## Crystals that contain boron: computed mean nearest-neighbour distance and density

The mean nearest-neighbour distance and density of 12 crystals that contain boron, calculated at the PBE level with GPAW, are listed in the table. The values of the mean atomic mass are derived from the composition alone and are not results of the calculations.

| crystal | mean nearest-neighbour distance (Å) | mean atomic mass (u) | density (g/cm³) |
|---|---|---|---|
| AgB3P3 (Pm) | 1.8491 | 33 | 3.3 |
| AlB3N4 (P-43m) | 1.6466 | 14 | 3.4 |
| ScBN2 (C2/m) | 1.6517 | 21 | 3.7 |
| Ti3AlB (Pm-3m) | 2.3110 | 36 | 3.9 |
| LaB12 (Fm-3m) | 1.8501 | 21 | 4.0 |
| Cu6B2C3O3 (Pmm2) | 1.7203 | 35 | 5.4 |
| In3BAs4 (Pm) | 2.3869 | 82 | 5.4 |
| RuB2 (Pmmn) | 1.9372 | 41 | 7.5 |
| TaVB2 (P-6m2) | 2.1694 | 63 | 7.8 |
| CoNi2PtB2 (Fmm2) | 2.1687 | 66 | 11.2 |
| Au2B3 (P6_3/mmc) | 2.0789 | 85 | 11.6 |
| FeCoW4B4 (C2/m) | 2.1024 | 89 | 14.3 |

The largest mean nearest-neighbour distance is found for In3BAs4 (2.3869 Å), the smallest for AlB3N4 (1.6466 Å). As a general tendency, crystals whose mean nearest-neighbour distance is larger also have a higher mean atomic mass. An exception is provided by Ti3AlB and Au2B3: Ti3AlB has the larger mean nearest-neighbour distance (2.3110 Å against 2.0789 Å), yet its mean atomic mass is lower (36 u against 85 u).